**Calculated effective electron mass and effective hole mass of crystals that contain aluminium**

So far, 8 crystals that contain aluminium have been calculated with PBEsol in Quantum ESPRESSO, and their effective electron mass and effective hole mass are listed in the table. The mean atomic mass is not a calculated result but follows from the formula.

<table>
<tr><th>crystal</th><th>structure</th><th>mean atomic mass (u)</th><th>electron mass (mₑ)</th><th>hole mass (mₑ)</th></tr>
<tr><td>Al2InSb3</td><td>Imm2</td><td>89.0</td><td>0.1</td><td>0.127</td></tr>
<tr><td>AlFe2BiO6</td><td>R3</td><td>44.4</td><td>1.6</td><td>1.556</td></tr>
<tr><td>Al3GaIn2N6</td><td>Cm</td><td>38.7</td><td>0.2</td><td>0.568</td></tr>
<tr><td>Al2Ga2InN5</td><td>R3m</td><td>37.8</td><td>0.2</td><td>0.607</td></tr>
<tr><td>Al2InN3</td><td>Cm</td><td>35.1</td><td>0.2</td><td>0.559</td></tr>
<tr><td>Al3In2B3N8</td><td>Pm</td><td>28.4</td><td>0.3</td><td>0.605</td></tr>
<tr><td>Al6GaN7</td><td>R3m</td><td>23.5</td><td>0.4</td><td>0.726</td></tr>
<tr><td>ScAl4BN6</td><td>P3m1</td><td>20.6</td><td>0.8</td><td>1.082</td></tr>
</table>

Crystals with a larger effective hole mass mostly have a larger effective electron mass as well, though not in every case. The trend does not hold for Al2Ga2InN5 and Al3In2B3N8. Although Al2Ga2InN5 has the larger effective hole mass (0.607 mₑ against 0.605 mₑ), its effective electron mass is smaller: 0.2 mₑ against 0.3 mₑ.

Taking the 5 crystals that contain indium separately, their mean effective hole mass is 0.493 mₑ, and that of the others 1.121 mₑ. Among these crystals, AlFe2BiO6 has the largest effective hole mass (1.556 mₑ) and Al2InSb3 the smallest (0.127 mₑ).